### Results for point defects in crystals that contain germanium: distance to the site's neighbours and change in volume per atom

Using CP2K at the PBEsol level, we calculated the distance to the site's neighbours and change in volume per atom of 8 point defects in crystals that contain germanium. The results are tabulated below.

| crystal | crystal structure | defect | mean distance to neighbours (Å) | change in volume (%) |
|---|---|---|---|---|
| CsGeI3 | R3m | 16.7% S | 2.356 | -10.028 |
| Si11Ge | P-4m2 | 9.09% Al | 2.488 | 2.322 |
| Si3Ge3Sn2 | P3m1 | 12.5% In | 2.563 | -0.410 |
| Si3GeSn4 | Pmm2 | 16.7% As | 2.647 | 1.690 |
| Ge11Sn5 | P3m1 | 6.67% Bi | 2.775 | 0.787 |
| SiGe | Imm2 | 10% S | 2.855 | 1.770 |
| Ge5SnTe4Se2 | Cm | 10% C | 2.873 | -2.250 |
| GeSn4Te4Se | R3m | 25% Sb | 3.059 | -2.772 |

There is no obvious connection between the distance to the site's neighbours and the change in volume per atom of these crystals. Of the crystals listed, Si11Ge with 9.09% Al has the largest change in volume per atom (2.322 %) and CsGeI3 with 16.7% S the smallest (-10.028 %).